The table covers 11 films with (001) faces. Their mean nearest-neighbour distance and work function were obtained from calculations with LDA in SIESTA 5.4.2.

| crystal | crystal structure | film | mean nearest-neighbour distance (Å) | work function (eV) |
|---|---|---|---|---|
| Ru(001) | fcc | 7.5 Å | 2.559 | 5.03 |
| IrO2(001) | rutile | 8.0 Å | 1.903 | 4.84 |
| ScS(001) | rock salt | 10.3 Å | 2.500 | 2.98 |
| Co3TeSe3(001) | – | 11 Å, Te at the surface | 2.313 | 4.76 |
| PdSi(001) | Pnma | 12.2 Å | 2.406 | 4.70 |
| TiCu(001) | P4/nmm | 11.7 Å | 2.519 | 3.55 |
| VO2(001) | P4_2/mnm | 5.6 Å | 1.770 | 4.79 |
| NbB(001) | – | 8 Å, Nb at the surface | 2.056 | 3.58 |
| CuAuSn(001) | I4/mmm | 12.8 Å | 2.679 | 4.71 |
| HfN(001) | rock salt | 11.4 Å | 2.190 | 2.40 |
| Ca2CuO3(001) | Immm | 18.1 Å | 2.029 | 2.73 |

CuAuSn(001) has the largest mean nearest-neighbour distance in the table (2.679 Å), and VO2(001) has the smallest mean nearest-neighbour distance (1.770 Å). The mean nearest-neighbour distance does not follow the work function in any clear way.